# Volume per atom and band gap of crystals of space group P-4m2 that contain tellurium

For 15 crystals of space group P-4m2 that contain tellurium, the volume per atom and band gap were calculated with HSE06 in VASP and collected in the table below. The mean atomic mass was worked out from the formula and was not part of the computed results. Calculations of this kind do not show whether a crystal can be made, and some of the crystals here exist only on paper.

| crystal | volume per atom (Å³) | mean atomic mass (u) | band gap (eV) |
|---|---|---|---|
| In3AuP2Te2 | 29.21 | 107.32 | 0.2 |
| HgPbTe2 | 41.61 | 165.75 | 0.5 |
| GaAgTe2 | 30.83 | 108.20 | 0.5 |
| In3CuP2Te2 | 27.96 | 90.64 | 0.8 |
| ZnPbTe2 | 37.45 | 131.94 | 0.8 |
| Ga3CuAs2Te2 | 25.03 | 84.72 | 0.9 |
| Ga3CuP2Te2 | 23.70 | 73.73 | 1.2 |
| MgHgTe2 | 34.52 | 120.02 | 1.4 |
| AlAgTe2 | 30.77 | 97.51 | 1.4 |
| LiIn3P2Te2 | 28.95 | 83.57 | 1.5 |
| MnCdTe2 | 34.04 | 105.64 | 1.6 |
| Al3CuAs2Te2 | 25.13 | 68.69 | 1.6 |
| AlCuTe2 | 27.60 | 86.43 | 1.6 |
| MgCdTe2 | 34.48 | 97.98 | 2.3 |
| Be4Te3Se | 20.93 | 62.23 | 2.6 |

Of all entries, HgPbTe2 had the largest volume per atom, at 41.61 Å³, and Be4Te3Se the smallest, at 20.93 Å³. A larger volume per atom tended to go with a higher mean atomic mass in this table.

An example that did not follow was LiIn3P2Te2 against AlCuTe2. The volume per atom was 28.95 Å³ for LiIn3P2Te2 and 27.60 Å³ for AlCuTe2, yet the mean atomic mass of LiIn3P2Te2 (83.57 u) was lower than that of AlCuTe2 (86.43 u). The 5 crystals that contain copper had a mean volume per atom of 25.88 Å³, the others one of 32.28 Å³.